This table covers 8 bismuth-doped crystals. Their change in volume per atom and density of states near the Fermi level were calculated with PBEsol using the unnamed plane-wave code.

```
crystal   crystal structure                      defect  change in volume (%)  DOS within 0.4 eV of the Fermi level (states/eV per atom)
Ag5Pb2O6              P-31m  Bi-doped, cell of 26 atoms                  0.92                                                        0.1
SnP               rock salt  Bi-doped, cell of 32 atoms                  0.99                                                        0.3
WMoSi4C6               P3m1  Bi-doped, cell of 48 atoms                  2.38                                                        0.3
Sr2RuO4              I4/mmm  Bi-doped, cell of 35 atoms                  5.18                                                        0.4
Hf2SiC               Pmn2_1  Bi-doped, cell of 32 atoms                  3.56                                                        0.5
TaW5Mo2                  Pm  Bi-doped, cell of 32 atoms                  1.34                                                        0.5
FeSb3                  Im-3  Bi-doped, cell of 32 atoms                  0.56                                                        0.7
Ti                   P6/mmm  Bi-doped, cell of 36 atoms                  1.55                                                        1.2
```

Across these crystals, changes in volume per atom and densities of states near the Fermi level vary without evident connection. Bi-doped Sr2RuO4 shows the largest change in volume per atom in the table (5.18 %), while Bi-doped FeSb3 shows the smallest (0.56 %).